The following table contains calculated Poisson's ratio, elastic constant C11 and elastic constant C12 for 14 crystals of space group P3m1. All calculations used PET-MAD-S 1.6+D3(BJ) and were run in UPET 0.3.1.

```json
[
  {"crystal": "MgZnAsI", "Poisson's ratio": 0.314, "C11 (GPa)": 77.4, "C12 (GPa)": 31.11},
  {"crystal": "MgZnSe2", "Poisson's ratio": 0.327, "C11 (GPa)": 85.1, "C12 (GPa)": 41.24},
  {"crystal": "Ga3InS4", "Poisson's ratio": 0.261, "C11 (GPa)": 107.9, "C12 (GPa)": 35.17},
  {"crystal": "AlCuTe2", "Poisson's ratio": 0.324, "C11 (GPa)": 85.6, "C12 (GPa)": 42.78},
  {"crystal": "Sn4SeS7", "Poisson's ratio": 0.263, "C11 (GPa)": 127.3, "C12 (GPa)": 43.64},
  {"crystal": "AlGaInP3", "Poisson's ratio": 0.271, "C11 (GPa)": 137.1, "C12 (GPa)": 47.83},
  {"crystal": "In4SeS3", "Poisson's ratio": 0.281, "C11 (GPa)": 76.8, "C12 (GPa)": 29.21},
  {"crystal": "BeCdSeS", "Poisson's ratio": 0.326, "C11 (GPa)": 85.6, "C12 (GPa)": 44.00},
  {"crystal": "Sn3SeS5", "Poisson's ratio": 0.262, "C11 (GPa)": 126.0, "C12 (GPa)": 43.38},
  {"crystal": "Ga3InTe4", "Poisson's ratio": 0.228, "C11 (GPa)": 69.5, "C12 (GPa)": 19.70},
  {"crystal": "AlGaInAs3", "Poisson's ratio": 0.271, "C11 (GPa)": 114.7, "C12 (GPa)": 40.47},
  {"crystal": "AlInAsP", "Poisson's ratio": 0.291, "C11 (GPa)": 114.6, "C12 (GPa)": 51.09},
  {"crystal": "Ga3InSe4", "Poisson's ratio": 0.257, "C11 (GPa)": 89.9, "C12 (GPa)": 25.94},
  {"crystal": "Al2InAsP2", "Poisson's ratio": 0.275, "C11 (GPa)": 130.2, "C12 (GPa)": 47.22}
]
```

There is a broad tendency for the elastic constant C12 to increase with the elastic constant C11: entries with a higher elastic constant C11 mostly show a higher elastic constant C12. The trend does not hold for AlGaInAs3 and BeCdSeS. The elastic constant C11 is higher for AlGaInAs3 (114.7 GPa) than for BeCdSeS (85.6 GPa), but the elastic constant C12 of AlGaInAs3, 40.47 GPa, is lower than the 44.00 GPa of BeCdSeS.

Another such case involves Sn4SeS7 and AlInAsP. Here Sn4SeS7 has the higher elastic constant C11 (127.3 GPa versus 114.6 GPa), whereas its elastic constant C12 (43.64 GPa) is lower than that of AlInAsP (51.09 GPa). In the series Ga3InS4 35.17 GPa, Ga3InSe4 25.94 GPa, Ga3InTe4 19.70 GPa, only one element is replaced by the next heavier member of its group, and the elastic constant C12 diminishes with every substitution. The values of elastic constant C12 span the interval between 19.70 GPa, for Ga3InTe4, and 51.09 GPa, for AlInAsP. The calculations say nothing about whether all of these crystals can be made. Some of them have so far been described only on paper.